For 16 crystals that contain magnesium, the table gives the Young's modulus, band gap, Debye temperature and density as calculated with PBEsol in VASP 6.6.1. Calculations of this kind do not show whether all of these crystals can be made, and some of them exist only on paper.

| crystal | Young's modulus (GPa) | band gap (eV) | elastic Debye temperature (K) | density (g/cm³) |
|---|---|---|---|---|
| MgHg2Te3 (P3m1) | 34.06 | 0.0 | 143.0 | 6.54 |
| MgPb3S4 (R-3m) | 82.03 | 0.2 | 250.5 | 6.80 |
| Mg4Se3S (P3m1) | 41.44 | 2.7 | 256.8 | 3.02 |
| Mg3SbAs (Cmme) | 61.86 | 0.0 | 297.1 | 3.46 |
| MgPbS2 (R-3m) | 91.42 | 0.7 | 298.6 | 5.71 |
| Mg2NiAgSb2 (P-4m2) | 99.08 | 0.0 | 301.7 | 6.28 |
| MgCd2C3N6 (C2/m) | 72.93 | 2.4 | 367.5 | 4.15 |
| CaMg3Se4 (Pm-3m) | 98.58 | 1.5 | 369.5 | 4.11 |
| Mg6As3P (R-3m) | 85.48 | 0.6 | 400.4 | 2.91 |
| MgCd3O4 (Pm-3m) | 154.44 | 0.0 | 412.0 | 7.14 |
| Mg3AsP (Cmme) | 89.12 | 0.4 | 431.7 | 2.66 |
| MgMoO4 (Cmcm) | 100.61 | 3.9 | 453.5 | 3.90 |
| MgCdO2 (P4/mmm) | 182.85 | 0.3 | 501.6 | 6.04 |
| Mg5HgO6 (P4/mmm) | 182.46 | 0.0 | 544.4 | 5.48 |
| CaMgGe2O6 (R-3) | 160.09 | 4.0 | 561.7 | 4.13 |
| Mg4HfN4 (P-43m) | 190.44 | 2.4 | 562.1 | 4.73 |

With 190.44 GPa, Mg4HfN4 tops the table in Young's modulus, and MgHg2Te3 comes last with 34.06 GPa. The data show a broad trend in which the Debye temperature is higher where the Young's modulus is higher.

Mg2NiAgSb2 departs from this trend: its Young's modulus is higher than that of Mg6As3P (99.08 GPa against 85.48 GPa), yet its Debye temperature is lower (301.7 K against 400.4 K). Another exception involves MgPb3S4 and Mg3SbAs. The Young's modulus of MgPb3S4 is higher, at 82.03 GPa compared with 61.86 GPa, but its Debye temperature of 250.5 K is lower than the 297.1 K of Mg3SbAs.